Results for crystals of space group Immm that contain oxygen: mean nearest-neighbour distance and density

Calculations with PET-OMAD-S in UPET yield the mean nearest-neighbour distance and density for 10 crystals of space group Immm that contain oxygen. These values make up the table. The mean atomic mass is not a result of the calculations. It follows directly from the formula.

```
crystal    mean nearest-neighbour distance (Å)  density (g/cm³)  mean atomic mass (u)
TiGe3O8                                  1.892            5.638                  32.8
ZrTiGe2O8                                1.928            5.431                  34.4
SiPb3O8                                  1.941            8.595                  64.8
Lu2TaNbO8                                2.007            8.046                  62.6
Cd2CuO3                                  2.027            7.781                  56.1
Mg3Zn2O5                                 2.106            4.953                  28.4
Mg3Hg2O5                                 2.106            8.005                  55.4
Mg3Cd2O5                                 2.139            5.765                  37.8
Zr4HfO10                                 2.184            7.237                  46.9
K2PdO2                                   2.322            4.520                  43.3
```

The density and the mean atomic mass mostly rise together in this table. TiGe3O8 and K2PdO2 form an exception. The density of TiGe3O8 (5.638 g/cm³) is higher than that of K2PdO2 (4.520 g/cm³). Even so, the mean atomic mass of TiGe3O8 (32.8 u) is lower than that of K2PdO2 (43.3 u). Heavier atoms would by themselves make K2PdO2 denser than TiGe3O8. The atoms of K2PdO2, however, take up more space. The volume per atom is 15.915 Å³ for K2PdO2 and 9.664 Å³ for TiGe3O8. This is why K2PdO2 is the less dense crystal.